The table lists minimum direct gap, effective electron mass and effective hole mass for 7 crystals of space group P-3m1, all calculated with HLE17 in VASP. Before these calculations, the structures had been relaxed with r2SCAN.

\begin{tabular}{lrrr}
\hline
crystal & minimum direct gap (eV) & electron mass (mₑ) & hole mass (mₑ) \\
\hline
Sr2CaSe3 & 3.65 & 0.48 & 0.6 \\
Ca2MgTe3 & 3.02 & 0.53 & 0.5 \\
Ca2MgSe3 & 3.56 & 0.56 & 0.6 \\
Ca2MgS3 & 4.06 & 0.58 & 0.7 \\
Zr2CN4 & 2.65 & 0.77 & 3.2 \\
Hf2CN4 & 3.06 & 0.89 & 1.5 \\
Ti2CN4 & 1.49 & 1.18 & 2.0 \\
\hline
\end{tabular}

Where the effective electron mass was larger, the effective hole mass was mostly larger too. Ca2MgTe3 and Sr2CaSe3 did not fit the tendency. Ca2MgTe3 had the larger effective electron mass, 0.53 mₑ against 0.48 mₑ, and still the smaller effective hole mass, 0.5 mₑ against 0.6 mₑ. The series Ti2CN4 2.0 mₑ, Zr2CN4 3.2 mₑ, Hf2CN4 1.5 mₑ replaced one element by the next in its group, and the effective hole mass changed direction along the way.